### Calculated density, volume per atom and formation energy of crystals that contain ruthenium

Using SIESTA with PBE, we calculated the density, volume per atom and formation energy of 13 crystals that contain ruthenium. Here are the numbers. The mean atomic mass is not a calculated result. It follows directly from the formula.

```
crystal	structure	density (g/cm³)	volume per atom (Å³)	formation energy (eV/atom)	mean atomic mass (u)
RuW	Amm2	15.66	15.1	0.0751	142
RuW3Mo2	Amm2	14.79	15.8	0.1081	141
Ag2Ru	antifluorite	8.72	20.1	1.1010	106
NbRu	CsCl type	10.03	16.1	-0.1701	97
NiPd2RuGe2	P4/nmm	9.61	14.9	-0.2379	86
RuMoSi	half-Heusler	7.57	16.5	-0.2127	75
HfRu2N3	P-3m1	11.21	10.4	-0.3396	70
Hf2TiRuN4	Pmmm	10.63	11.0	-1.3361	70
Al2Ru	I4/mmm	6.09	14.1	-0.6693	52
Al8CoCuRu2	P4/mmm	4.52	16.6	-0.3844	45
RuO2	rutile	6.91	10.7	-1.0719	44
CoNi2RuSi8	Cm	5.03	13.8	-0.3627	42
TiV4RuW2O20	Pm	3.97	15.5	-2.1902	37
```

Crystals with a higher mean atomic mass tend to have a higher formation energy as well, though not in every case. For Hf2TiRuN4 against CoNi2RuSi8 it works the other way: the higher mean atomic mass belongs to Hf2TiRuN4 (70 u against 42 u), but the formation energy of Hf2TiRuN4 is lower (-1.3361 eV/atom against -0.3627 eV/atom). For the formation energy, the range runs from -2.1902 eV/atom for TiV4RuW2O20 up to 1.1010 eV/atom for Ag2Ru.